For 7 crystals of space group R3m, I calculated the elastic constant C13, elastic constant C11 and minimum optical phonon frequency with SevenNet-l3i5 in SevenNet. The results are in the table below.

| crystal | C13 (GPa) | C11 (GPa) | min. optical phonon at Γ (cm⁻¹) |
|---|---|---|---|
| InTlP2 | 20.2 | 89 | 51.7 |
| BeGeAs2 | 48.1 | 110 | 61.7 |
| In2CO | 52.3 | 186 | 80.1 |
| HfSnPb2O6 | 69.1 | 222 | −89.8 |
| TiAl3Ni3W | 93.5 | 269 | 74.1 |
| InBN2 | 124.9 | 131 | 184.6 |
| TaNbW5Mo | 219.7 | 371 | 89.0 |

The elastic constant C13 and the elastic constant C11 tend to rise together: crystals with a higher elastic constant C13 mostly show a higher elastic constant C11. An exception can be seen in InBN2, whose elastic constant C13 (124.9 GPa) is higher than that of HfSnPb2O6 (69.1 GPa), while its elastic constant C11 (131 GPa) is lower than that of HfSnPb2O6 (222 GPa).

At 371 GPa, the elastic constant C11 of TaNbW5Mo is the highest in the table. That of InTlP2, at 89 GPa, is the lowest. Of the crystals in the table, 3 contain indium. Their mean elastic constant C11 is 135 GPa, while that of the others is 243 GPa. Regarding the phonon frequencies listed in the table, please read any negative entry as an imaginary frequency. Such a mode means the structure, as given, is not stable. Calculations of this kind do not show whether all of these crystals can actually be made, and some of them exist only on paper.